The table lists the density of states near the Fermi level and minimum optical phonon frequency of 10 crystals that contain arsenic, which we calculate with LDA in CP2K 2026.2.

\begin{tabular}{lrrr}
\hline
crystal & structure & DOS within 0.2 eV of the Fermi level (states/eV per atom) & min. optical phonon at Γ (cm⁻¹) \\
\hline
Ti2As3P2Cl3 & Cm & 0.59 & -46.36 \\
NiAs & NiAs type & 0.57 & 119.94 \\
Al2SbAs & P4/mmm & 0.51 & -44.90 \\
Ni2AsP & P-6m2 & 0.48 & 116.56 \\
AlBSbAs & R3m & 0.31 & 79.05 \\
GaCuAsCl & R3m & 0.25 & 65.35 \\
Ni6BAs2 & P-62m & 0.25 & 144.29 \\
Bi2AsSeCl & I-4m2 & 0.13 & -77.44 \\
Ga3InAsN3 & Cm & 0.07 & 74.50 \\
InBAsN & R3m & 0.03 & 106.61 \\
\hline
\end{tabular}

We find no clear link between the minimum optical phonon frequency and the density of states near the Fermi level in this set. The density of states near the Fermi level reaches its maximum for Ti2As3P2Cl3 (0.59 states/eV per atom) and its minimum for InBAsN (0.03 states/eV per atom). The phonon table uses negative numbers for imaginary frequencies. Each of these signals that the structure, as given, is not stable in this form.